### Calculated density of states near the Fermi level, surface energy and net spin moment per atom of films that contain cobalt

The following density of states near the Fermi level, surface energy and net spin moment per atom of 10 films that contain cobalt come from calculations I ran in Quantum ESPRESSO with PBE.

| crystal | crystal structure | film | DOS within 0.2 eV of the Fermi level (states/eV per atom) | surface energy (J/m²) | net moment per atom (μB) |
|---|---|---|---|---|---|
| Al4Co(10-11) | R-3m | 4.9 Å | 0.5 | 1.111 | 0.19 |
| AlCo(10-11) | R-3m | 7.0 Å | 0.7 | 1.279 | 0.61 |
| CoPt(11-20) | R-3m | 6.8 Å | 1.3 | 2.000 | 1.19 |
| Co2Cu(110) | I4/mmm | 7.2 Å | 1.0 | 2.067 | 1.17 |
| CoNiCu(11-20) | P3m1 | 5.0 Å | 1.2 | 2.073 | 0.85 |
| FeCo(11-20) | WC type | 3.7 Å | 1.1 | 2.136 | 2.38 |
| CoRh(10-10) | R-3m | 6.1 Å | 1.5 | 2.228 | 1.35 |
| Fe3Co2Ni(100) | Cmmm | 5.8 Å | 1.0 | 2.229 | 2.16 |
| Fe3Co2(0001) | R-3m | 12.3 Å | 0.8 | 2.594 | 2.30 |
| Fe4Co(001) | I4/mmm | 21.4 Å | 0.8 | 2.608 | 2.45 |

Where the surface energy is higher, the net spin moment per atom tends to be larger too. CoNiCu(11-20) goes against this. Its surface energy is higher than that of CoPt(11-20) (2.073 J/m² against 2.000 J/m²), yet its net spin moment per atom is smaller (0.85 μB against 1.19 μB). At the top end of net spin moment per atom is Fe4Co(001) with 2.45 μB. At the bottom end is Al4Co(10-11) with 0.19 μB.